This table gives calculated longitudinal speed of sound, formation energy, mean nearest-neighbour distance and transverse speed of sound for 8 crystals that contain selenium. All values come from PET-OMat-S calculations that we run in UPET.

<table>
<tr><th>crystal</th><th>structure</th><th>longitudinal speed of sound (km/s)</th><th>formation energy (eV/atom)</th><th>mean nearest-neighbour distance (Å)</th><th>transverse speed of sound (km/s)</th></tr>
<tr><td>Pt8SeS7</td><td>P1</td><td>4.33</td><td>-0.377</td><td>2.341</td><td>2.122</td></tr>
<tr><td>AlGaIn2Se3S3</td><td>P1</td><td>4.27</td><td>-0.562</td><td>2.476</td><td>2.011</td></tr>
<tr><td>Ba4SeS3</td><td>Pm-3m</td><td>4.04</td><td>-2.069</td><td>3.259</td><td>2.314</td></tr>
<tr><td>CuAg3P4Se4</td><td>Pm</td><td>3.78</td><td>-0.072</td><td>2.306</td><td>1.784</td></tr>
<tr><td>Zn2Cd2Te2SeS</td><td>Pm</td><td>3.64</td><td>-0.531</td><td>2.574</td><td>1.887</td></tr>
<tr><td>Zn3HgTe2SeS</td><td>Cm</td><td>3.55</td><td>-0.460</td><td>2.511</td><td>1.891</td></tr>
<tr><td>MgZnCd2Te3Se</td><td>Pm</td><td>3.43</td><td>-0.614</td><td>2.676</td><td>1.754</td></tr>
<tr><td>Hg7Te5Se2</td><td>R3m</td><td>2.67</td><td>-0.161</td><td>2.809</td><td>1.384</td></tr>
</table>

The longitudinal speed of sound and the transverse speed of sound mostly rise together: a higher longitudinal speed of sound usually comes with a higher transverse speed of sound. CuAg3P4Se4 does not follow this trend. Its longitudinal speed of sound is higher than that of Zn3HgTe2SeS (3.78 km/s against 3.55 km/s), but its transverse speed of sound is lower (1.784 km/s against 1.891 km/s). Averaged over the 5 crystals that contain sulfur, the transverse speed of sound is 2.045 km/s. For the remaining crystals, the mean is 1.641 km/s.

Whether all of these crystals can be made is a question these calculations do not answer, and some of them exist only on paper.